Here are 6 crystals of space group P3_221 with their shear modulus, maximum zone-centre phonon frequency without LO shift, Poisson's ratio and birefringence. Every value comes from a PBEsol calculation in VASP 6.6.1.

| crystal | shear modulus (GPa) | max. phonon at Γ, no LO shift (cm⁻¹) | Poisson's ratio | birefringence, extraordinary less ordinary index |
|---|---|---|---|---|
| SiO2 | 39.5 | 1140.5 | 0.04 | 0.01 |
| AlAsO4 | 24.0 | 996.2 | 0.19 | 0.02 |
| AlNO4 | 36.6 | 1047.4 | 0.30 | 0.03 |
| GeO2 | 25.1 | 902.2 | 0.23 | 0.03 |
| SiS2 | 17.0 | 534.4 | 0.29 | 0.17 |
| S | 6.8 | 473.4 | 0.26 | 0.85 |

On the whole, the crystals with a higher shear modulus are also the ones with a higher maximum zone-centre phonon frequency without LO shift. Compare GeO2 and AlAsO4. The shear modulus of GeO2 is higher (25.1 GPa against 24.0 GPa), but its maximum zone-centre phonon frequency without LO shift is lower (902.2 cm⁻¹ against 996.2 cm⁻¹). The highest shear modulus belongs to SiO2, at 39.5 GPa, and the lowest shear modulus to S, at 6.8 GPa.